Point defects in crystals that contain boron compared by maximum atomic spin moment, gap between filled and empty levels and distance to the site's neighbours

For 8 point defects in crystals that contain boron, the table gives maximum atomic spin moment, gap between filled and empty levels and distance to the site's neighbours. The values come from PBE calculations that I run in VASP.

```
crystal    crystal structure                                                               defect  max. spin moment of an atom (μB)  gap between filled and empty levels (eV)  mean distance to neighbours (Å)
AlGaB4N6                P3m1                                           Pb-doped, cell of 48 atoms                             0.299                                     0.394                             2.10
B6P                     R-3m                                            S-doped, cell of 28 atoms                             0.313                                     0.022                             1.89
BN                         –                                                       6.25% C, sheet                             0.284                                     0.666                             1.51
GaBP2                    R3m  S-doped, +1.6% biaxial strain in the (0001) plane, cell of 28 atoms                             0.224                                     0.000                             2.44
AlBO3                   R-3c                                                              4.17% P                             0.359                                     0.963                             1.80
ZrCdB2O6                 R-3                                           Zn-doped, cell of 40 atoms                             0.117                                     0.000                             1.92
Al2GaB2N5                R3m                                                              6.67% C                             0.258                                     0.000                             1.53
ScBO3                   R-3c                                                              8.33% N                             0.530                                     0.981                             1.44
```

I see a tendency for the gap between filled and empty levels to be larger in crystals whose maximum atomic spin moment is larger. Against this tendency, S-doped B6P has a larger maximum atomic spin moment than BN with 6.25% C (0.313 μB against 0.284 μB) and yet a smaller gap between filled and empty levels (0.022 eV against 0.666 eV). ScBO3 with 8.33% N has the largest maximum atomic spin moment in the table, 0.530 μB, and Zn-doped ZrCdB2O6 the smallest, 0.117 μB.